This table collects the energy above the bulk, mean nearest-neighbour distance and layer spacing of 7 sheets that contain selenium. The values come from PBE+D3(BJ) calculations carried out in GPAW.

| crystal | form | energy above the bulk (J/m²) | mean nearest-neighbour distance (Å) | layer spacing (Å) |
|---|---|---|---|---|
| Ti3SnSe8 | 2 layers | 0.50 | 2.567 | 5.95 |
| Al2SeS | 4 layers | 0.30 | 2.385 | 7.93 |
| TaInSe2S2 | 2 layers | 0.40 | 2.523 | 5.86 |
| SiSeS | 2 layers | 0.39 | 2.375 | 5.90 |
| Bi2Te2Se | 3 layers | 0.44 | 3.051 | 9.91 |
| ZnSe | 2 layers | 0.40 | 2.514 | 5.34 |
| Ga3Te2Se | 2 layers | 0.34 | 2.525 | 7.29 |

- At the two ends of the range in mean nearest-neighbour distance stand Bi2Te2Se, with 3.051 Å, and SiSeS, with 2.375 Å.
- The mean nearest-neighbour distance and the energy above the bulk broadly increase together across the table.
- Ga3Te2Se and ZnSe depart from this. Ga3Te2Se has the larger mean nearest-neighbour distance (2.525 Å against 2.514 Å), yet its energy above the bulk is lower (0.34 J/m² against 0.40 J/m²).
- The mean nearest-neighbour distance hardly separates Al2SeS (2.385 Å) from SiSeS (2.375 Å). Their energies above the bulk, 0.30 J/m² and 0.39 J/m², differ distinctly.